The following table gives the calculated elastic constant C11, volume per atom and effective electron mass of 17 crystals of four elements. The calculations were carried out with PBE+D3(BJ) in the unnamed plane-wave code. The mean atomic mass is included for comparison. It is obtained from the formula rather than from the calculations.

| crystal | structure | C11 (GPa) | volume per atom (Å³) | mean atomic mass (u) | electron mass (mₑ) |
|---|---|---|---|---|---|
| GaIn3Se3S | P3m1 | 71.0 | 27.3 | 85 | 0.086 |
| ScSbTe2S | R3m | 78.3 | 27.3 | 91 | 0.972 |
| LuTlAsCl | R3m | 67.5 | 28.0 | 122 | 0.722 |
| HfSnSe2S2 | P3m1 | 121.3 | 23.7 | 87 | 0.407 |
| Mg2SiSnO6 | R3 | 346.4 | 10.1 | 29 | 0.380 |
| Ga3InTeSe3 | P3m1 | 76.6 | 27.0 | 86 | 0.080 |
| ZnCd3Br2Cl6 | P3m1 | 52.1 | 25.1 | 65 | 0.344 |
| BiSbSe2S | R3m | 89.7 | 26.3 | 104 | 0.258 |
| LaBiI2O2 | P4mm | 101.3 | 25.1 | 106 | 0.232 |
| In8TeSe6S | R3m | 62.8 | 29.7 | 97 | 0.076 |
| WMoSeS3 | P3m1 | 229.6 | 17.9 | 76 | 0.531 |
| WMoTe2Se2 | P-6m2 | 167.1 | 21.9 | 115 | 0.695 |
| ZrSnSe2S2 | P3m1 | 117.8 | 23.8 | 72 | 0.434 |
| Ga4TeSeS2 | P3m1 | 92.7 | 24.2 | 69 | 0.141 |
| Zn3CdBr2Cl6 | P3m1 | 62.3 | 23.2 | 57 | 0.364 |
| Ga3InSe3S | P3m1 | 85.9 | 24.8 | 74 | 0.116 |
| Ga3InSe2S2 | P3m1 | 90.0 | 24.2 | 68 | 0.136 |

In general, a higher elastic constant C11 is accompanied by a smaller volume per atom, although the relation is not strict. An exception is provided by BiSbSe2S and Zn3CdBr2Cl6. The elastic constant C11 is higher for BiSbSe2S, at 89.7 GPa compared with 62.3 GPa, yet the volume per atom of BiSbSe2S is larger, at 26.3 Å³ compared with 23.2 Å³. A further exception is provided by GaIn3Se3S and ZnCd3Br2Cl6. The higher elastic constant C11 is found for GaIn3Se3S (71.0 GPa against 52.1 GPa), yet its volume per atom of 27.3 Å³ is larger than the 25.1 Å³ obtained for ZnCd3Br2Cl6. At one end of the range lies Mg2SiSnO6, with an elastic constant C11 of 346.4 GPa, and at the other end lies ZnCd3Br2Cl6, with an elastic constant C11 of 52.1 GPa.